**The maximum gap near the Fermi level and substitution energy of point defects in crystals that contain nitrogen**

Using r2SCAN+D3(BJ) in the unnamed code, we obtain the maximum gap near the Fermi level and substitution energy of 13 point defects in crystals that contain nitrogen. The table below lists the results.

| crystal | crystal structure | defect | max. gap near the Fermi level (eV) | substitution energy (eV) |
|---|---|---|---|---|
| BN | – | O-doped, sheet, cell of 32 atoms | 4.9 | 2.00 |
| AgBC4N4 | P-43m | P-doped, cell of 40 atoms | 3.8 | 1.53 |
| GeN2 | Pa-3 | F-doped, cell of 24 atoms | 2.7 | -1.02 |
| Ge3N4 | P31c | B-doped, cell of 28 atoms | 2.7 | 0.77 |
| Y3Al2GaIn2N8 | Cm | Ca-doped, cell of 32 atoms | 1.8 | 2.37 |
| Mg2InSbN4 | Pmn2_1 | Ge-doped, cell of 32 atoms | 1.6 | 0.65 |
| Hf3Ge3N8 | Imm2 | O-doped, cell of 28 atoms | 1.2 | -2.27 |
| AlIn3N4 | Pm | Zn-doped, cell of 32 atoms | 0.8 | 4.26 |
| Sc7InN8 | C2/m | Y-doped, cell of 48 atoms | 0.7 | 0.86 |
| GaInN2 | Cm | C-doped, cell of 36 atoms | 0.4 | 3.28 |
| YN | rock salt | As-doped, cell of 54 atoms | 0.4 | 3.21 |
| Zn3N2 | Ia-3 | Li-doped, cell of 40 atoms | 0.3 | -0.45 |
| InB2N3 | P3m1 | Sn-doped, cell of 48 atoms | 0.3 | 0.74 |

The substitution energy is highest for Zn-doped AlIn3N4, at 4.26 eV, and lowest for O-doped Hf3Ge3N8, at -2.27 eV. Comparing the maximum gap near the Fermi level with the substitution energy, we see no consistent pattern in this table. Splitting the table, we find a mean substitution energy of -0.84 eV for the 3 crystals that contain germanium and of 1.84 eV for the rest.

Only neutral defects appear, and the reference for exchanged atoms is the pure elements.